Calculated density, mean nearest-neighbour distance and formation energy of crystals that contain zinc

For 13 crystals that contain zinc, the table gives the density, mean nearest-neighbour distance and formation energy. These are calculated values, obtained with MACE-MPA-0 in MACE. We include the mean atomic mass for reference. It comes from the chemical formula, not from the calculations.

```
crystal	structure	density (g/cm³)	mean nearest-neighbour distance (Å)	formation energy (eV/atom)	mean atomic mass (u)
ZnIn2O4	R3m	6.2	2.0857	-1.6189	51.29
ZnSiBi2	R3m	6.8	2.7027	0.2462	127.86
ZnFeCo2	P4/mmm	8.3	2.4691	-0.0463	59.77
YZnNi4	Cmmm	7.6	2.5061	-0.3715	64.84
ZnCdHg2S4	P-42m	5.9	2.4580	-0.4210	88.40
ZnCdO2	Pmc2_1	6.0	2.0554	-1.3477	52.45
CaTi2ZnO6	P4/mmm	4.3	2.0902	-2.6254	29.72
ZnHg2Se2S	Cm	6.7	2.4867	-0.3634	109.43
TiZn	R-3m	5.8	2.8139	-0.0174	56.62
Hf2ZnO5	Cmcm	7.6	2.0290	-3.1253	62.79
MgZnCd2O4	P1	5.4	2.0516	-1.6393	47.31
Zn2Ni5Cu	I4/mmm	8.7	2.5323	-0.1063	60.97
Zn2SeS	P-6m2	5.6	2.6024	-0.4372	60.45
```

- The formation energy ranges from -3.1253 eV/atom for Hf2ZnO5 up to 0.2462 eV/atom for ZnSiBi2.
- If we compare two crystals, the one with the higher formation energy will in most cases also have the larger mean nearest-neighbour distance.
- ZnFeCo2 and Zn2SeS go against this. Although ZnFeCo2 has the higher formation energy of the two (-0.0463 eV/atom and -0.4372 eV/atom), its mean nearest-neighbour distance of 2.4691 Å is smaller than the 2.6024 Å of Zn2SeS.
- Of the crystals in the table, 5 contain oxygen. Their mean formation energy is -2.0713 eV/atom, while that of the others is -0.1896 eV/atom.